Lattice parameter a and minimum optical phonon frequency of crystals of the Cu3Au type

Calculations with PBEsol in VASP supplied the lattice parameter a and minimum optical phonon frequency shown for the 9 crystals of the Cu3Au type in this table.

```json
[
  {"crystal": "LaZn3", "a (Å)": 4.377, "min. optical phonon at Γ (cm⁻¹)": -39},
  {"crystal": "FeAu3", "a (Å)": 3.998, "min. optical phonon at Γ (cm⁻¹)": 75},
  {"crystal": "GaAg3", "a (Å)": 4.031, "min. optical phonon at Γ (cm⁻¹)": 92},
  {"crystal": "TaGa3", "a (Å)": 3.977, "min. optical phonon at Γ (cm⁻¹)": 98},
  {"crystal": "AlPt3", "a (Å)": 3.873, "min. optical phonon at Γ (cm⁻¹)": 103},
  {"crystal": "Sc3Zn", "a (Å)": 4.335, "min. optical phonon at Γ (cm⁻¹)": 133},
  {"crystal": "Ni3Pd", "a (Å)": 3.585, "min. optical phonon at Γ (cm⁻¹)": 170},
  {"crystal": "Ni3Ru", "a (Å)": 3.546, "min. optical phonon at Γ (cm⁻¹)": 195},
  {"crystal": "MnBe3", "a (Å)": 3.225, "min. optical phonon at Γ (cm⁻¹)": 478}
]
```

As a rule, though with exceptions, a crystal whose minimum optical phonon frequency is higher has a smaller lattice parameter a. Not every pair follows it, however. For Sc3Zn the minimum optical phonon frequency is 133 cm⁻¹ and for FeAu3 it is 75 cm⁻¹, so Sc3Zn has the higher minimum optical phonon frequency, but its lattice parameter a of 4.335 Å is larger than the 3.998 Å found for FeAu3. Imaginary phonon frequencies are written as negative numbers in this table, and any such entry means that the structure is not stable in this form.